Calculations with PBEsol in VASP 6.6.1 provide the Fermi velocity, volume per atom, bulk modulus and density of states near the Fermi level of the 9 crystals of space group Pmma gathered in the table below.

```
crystal  mean Fermi velocity (×10⁵ m/s)  volume per atom (Å³)  bulk modulus (GPa)  DOS within 0.2 eV of the Fermi level (states/eV per atom)
SrCa                                2.3                 46.26                  15                                                       1.24
RuW                                 3.8                 14.56                 328                                                       1.04
PtRe                                3.7                 14.60                 358                                                       0.88
TaPt                                4.0                 15.94                 271                                                       0.78
PtMo                                3.8                 14.87                 307                                                       0.72
Te                                 11.5                 31.22                  52                                                       0.54
Se                                 11.3                 22.05                  49                                                       0.50
CdAu                               11.5                 18.24                 118                                                       0.30
MgCd                                9.7                 20.46                  51                                                       0.29
```

The densities of states near the Fermi level range from 0.29 states/eV per atom for MgCd up to 1.24 states/eV per atom for SrCa. A tendency can be seen between the two properties, in that a higher Fermi velocity usually comes with a lower density of states near the Fermi level. A departure from this tendency is seen for Te and MgCd. Of the two, Te has the higher Fermi velocity, 11.5 ×10⁵ m/s compared with 9.7 ×10⁵ m/s, whereas its density of states near the Fermi level, 0.54 states/eV per atom, is higher than the 0.29 states/eV per atom of MgCd.